The table below lists 18 crystals that contain silicon with their effective hole mass and mean nearest-neighbour distance, all calculated with PBE in VASP.

```
crystal,hole mass (mₑ),mean nearest-neighbour distance (Å)
HfSiGe2N4O2 (P1),3.836,1.77
CaGa2Si2O8 (P-3c1),2.843,1.72
SiSn3O8 (R-3),2.421,1.92
ZrSi2GeO8 (I-4m2),2.102,1.71
Zr2SiGeO8 (Cmmm),1.785,1.89
SiO2 (P4_12_12),1.764,1.62
HfSiGeSnO8 (P-1),1.607,1.88
SiPb2N2Cl2 (C2/m),1.314,2.21
SiS2 (P6_222),1.016,2.16
Si4GePbN8 (R3m),1.003,1.89
Cs2CdFeSi6N6 (Fm-3m),0.893,2.01
SrSc2Si2 (P4mm),0.836,2.75
Si7GeC8 (R3m),0.613,1.90
Si6GeC7 (R3m),0.610,1.90
Mn2Cu4SiGeS8 (Pm),0.478,2.26
MgSiAs2 (Pna2_1),0.274,2.43
Mg2SiSnAs4 (C2),0.179,2.49
SiGe (Cm),0.132,2.40
```

Broadly speaking, the crystals whose mean nearest-neighbour distance is larger are the ones whose effective hole mass is smaller. The trend does not hold for SiPb2N2Cl2 and Si7GeC8. The mean nearest-neighbour distance is 2.21 Å for SiPb2N2Cl2 and 1.90 Å for Si7GeC8, while the effective hole mass is 1.314 mₑ for SiPb2N2Cl2, which is larger than the 0.613 mₑ of Si7GeC8. Among the 7 crystals that contain oxygen, the mean effective hole mass comes to 2.337 mₑ. The other crystals reach a mean of 0.668 mₑ.